Below are 6 crystals that contain gallium with their band gap, Debye temperature and Young's modulus. The values come from PBEsol calculations run in VASP 6.6.1.

| crystal | structure | band gap (eV) | elastic Debye temperature (K) | Young's modulus (GPa) |
|---|---|---|---|---|
| GaIn2As3 | P3m1 | 0.000 | 259.77 | 76.38 |
| AlGaBiP | Pmm2 | 0.000 | 261.62 | 75.76 |
| GaAlSb2 | Pmc2_1 | 0.442 | 265.17 | 74.68 |
| Ga2Mo3 | P4/mbm | 0.000 | 437.40 | 259.72 |
| ScGa2InO6 | P3m1 | 1.951 | 467.52 | 153.34 |
| Ba2TaGaO6 | Fm-3m | 3.942 | 476.68 | 231.24 |

Crystals with a larger band gap tend to have a higher Debye temperature as well. GaAlSb2 and Ga2Mo3 go against this. Although GaAlSb2 has the larger band gap of the two (0.442 eV and 0.000 eV), its Debye temperature of 265.17 K is lower than the 437.40 K of Ga2Mo3. Band gaps calculated with PBEsol are usually smaller than measured ones.